For 11 point defects in crystals that contain carbon, the table gives the change in volume per atom, density of states near the Fermi level and distance to the site's neighbours. These are calculated values, obtained with LDA in CP2K 2026.2.

```
crystal	crystal structure	defect	change in volume (%)	DOS within 0.4 eV of the Fermi level (states/eV per atom)	mean distance to neighbours (Å)
Mo3Si5C8	P3m1	12.5% N	-1.556	0.421	1.9273
MgZrCu2C2	P4/mmm	25% N	-1.500	0.385	1.8734
Ti5CN4	R-3m	6.67% Zr	1.961	0.353	2.1687
Si5Ge2SnC2	R3m	25% B	1.151	0.212	2.0649
Si3C	P3m1	25% P	9.219	0.186	2.3379
Ge4SnC	P3m1	Sb-doped, cell of 24 atoms	1.181	0.179	2.5591
Si4Ge3C	R3m	Co-doped, cell of 32 atoms	-2.043	0.171	1.7734
SiGePbC	P3m1	11.1% Sb	1.992	0.148	2.5083
B13C2	R-3m	1.92% N	-0.776	0.143	1.7579
Si2GeC	R3m	7.14% Sb	5.720	0.139	2.5038
Si3Ge2SnC2	Pm	25% P	7.029	0.135	2.3556
```

The distance to the site's neighbours ranges from 1.7579 Å for B13C2 with 1.92% N up to 2.5591 Å for Sb-doped Ge4SnC. In most of the table, the change in volume per atom grows with the distance to the site's neighbours, so that a larger distance to the site's neighbours tends to come with a larger change in volume per atom. One exception: Sb-doped Ge4SnC has a larger distance to the site's neighbours than Si3C with 25% P (2.5591 Å against 2.3379 Å), while its change in volume per atom is smaller (1.181 % against 9.219 %). Mo3Si5C8 with 12.5% N and B13C2 with 1.92% N also go against the tendency. Although Mo3Si5C8 with 12.5% N has the larger distance to the site's neighbours (1.9273 Å compared with 1.7579 Å), its change in volume per atom (-1.556 %) is smaller than that of B13C2 with 1.92% N (-0.776 %). The 6 crystals that contain germanium have a mean distance to the site's neighbours of 2.2942 Å, the others one of 2.0130 Å.